## A table of band gaps for crystals that contain germanium

This table brings together 19 crystals that contain germanium and their band gaps. The numbers come from HSE06@PBE calculations run in GPAW. For the geometry, we relied on structures that had already been relaxed with r2SCAN. Unlike the other columns, the mean atomic mass needs no calculation: it comes straight from the formula.

\begin{tabular}{lrrr}
\hline
crystal & structure & band gap (eV) & mean atomic mass (u) \\
\hline
Si5Ge2PbC4 & R3 & 0.750 & 45.08 \\
Si18GeSn & Cm & 0.781 & 34.84 \\
SiGe7 & Cm & 0.818 & 67.06 \\
SiGe5 & I-4m2 & 0.920 & 65.21 \\
Si3Ge & Pmn2\_1 & 0.944 & 39.22 \\
Si2Ge & I-4m2 & 1.072 & 42.93 \\
Si5Ge2SnC4 & R3 & 1.216 & 37.70 \\
Cs4GePb3Br12 & Im-3m & 1.890 & 109.24 \\
Ge3PbO8 & C2/m & 2.083 & 46.09 \\
Ge3SnO7 & C2 & 2.424 & 40.78 \\
CsGeCl3 & R3m & 2.681 & 62.38 \\
Si2GePbO8 & P3m1 & 3.220 & 38.67 \\
SiGe2SnO8 & Pmmn & 3.715 & 35.00 \\
Mg3ZnSi2Ge2O12 & P1 & 5.089 & 26.59 \\
Mg2GeO4 & P-3m1 & 5.411 & 26.46 \\
HfSi2GeO8 & C222 & 5.522 & 36.27 \\
SiGeO4 & P-6m2 & 6.230 & 27.45 \\
SiGeO4 & P312 & 6.264 & 27.45 \\
GeC3O8 & C2 & 6.503 & 19.72 \\
\hline
\end{tabular}

No crystal here goes above the band gap of GeC3O8, which is 6.503 eV, or below that of Si5Ge2PbC4, which is 0.750 eV. The band gap and the mean atomic mass mostly pull in opposite directions here: a larger band gap usually comes with a lower mean atomic mass. Not every crystal fits, though. CsGeCl3 has a larger band gap than Si18GeSn (2.681 eV against 0.781 eV), yet a higher mean atomic mass (62.38 u against 34.84 u).